### Calculated volume per atom and formation energy for crystals that contain tin

Below are 14 crystals that contain tin. For each, the table gives volume per atom and formation energy as calculated with LDA in VASP.

```
crystal       structure  volume per atom (Å³)  formation energy (eV/atom)
Si2SnCO8           Pmmm                   8.6                     −1.6881
MgZnSn2O6            R3                  11.1                     −2.1820
Sr2TiSnO6         Fm-3m                  12.3                     −3.1008
Sr2RuSnO6          I4/m                  12.3                     −2.3658
BaSrTiSnO6         Pmmm                  12.7                     −3.0760
NaLaSn2O6          Pmm2                  12.9                     −2.4591
CaSn2PbO6        P4/mmm                  13.0                     −2.1255
ZnSnN2              R3m                  13.2                     −0.1358
CuPd5Sn6          P-3m1                  19.0                     −0.4764
AlAg2Sn           P-6m2                  19.8                      0.0200
SiSnAs2            P3m1                  25.0                      0.1721
Sn3TeS2          I4/mmm                  25.7                     −0.3738
GeSnTe2             R3m                  27.9                     −0.1740
Sn2Pb2Te2SeS     P4/mmm                  28.8                     −0.3425
```

The volume per atom follows the formation energy in most cases. A higher formation energy tends to mean a larger volume per atom. An example that breaks the trend is Si2SnCO8, whose formation energy of −1.6881 eV/atom is higher than the −3.0760 eV/atom of BaSrTiSnO6, but whose volume per atom of 8.6 Å³ is smaller than the 12.7 Å³ of BaSrTiSnO6. For formation energy, the top value is 0.1721 eV/atom, for SiSnAs2. The bottom value is −3.1008 eV/atom, for Sr2TiSnO6.